What follows is a table of 7 bismuth-doped crystals with their gap between filled and empty levels and maximum atomic spin moment. None of the values is measured. All were calculated at the PBEsol level using SIESTA 5.4.2. For the structures themselves we relied on a previous relaxation with PBE.

| crystal | crystal structure | defect | gap between filled and empty levels (eV) | max. spin moment of an atom (μB) |
|---|---|---|---|---|
| SiGeO4 | P2_1/c | Bi-doped, cell of 48 atoms | 0.000 | 0.20 |
| Zr2TiSiO8 | I-4m2 | Bi-doped, cell of 48 atoms | 0.406 | 0.30 |
| CaMn2Sb2 | P-3m1 | Bi-doped, cell of 30 atoms | 0.154 | 4.23 |
| MnSiN2 | Pna2_1 | Bi-doped, cell of 32 atoms | 0.251 | 4.03 |
| Mg2GeSnO6 | R3 | Bi-doped, cell of 40 atoms | 0.000 | 0.17 |
| MgMnTe2 | P-4m2 | Bi-doped, cell of 32 atoms | 0.000 | 4.35 |
| Y2Hf2O7 | Fd-3m | Bi-doped, cell of 44 atoms | 0.183 | 0.18 |

The mean gap between filled and empty levels is 0.219 eV for the 3 crystals that contain silicon and 0.084 eV for all the others. Knowing the gap between filled and empty levels of a crystal in this table tells us little about its maximum atomic spin moment.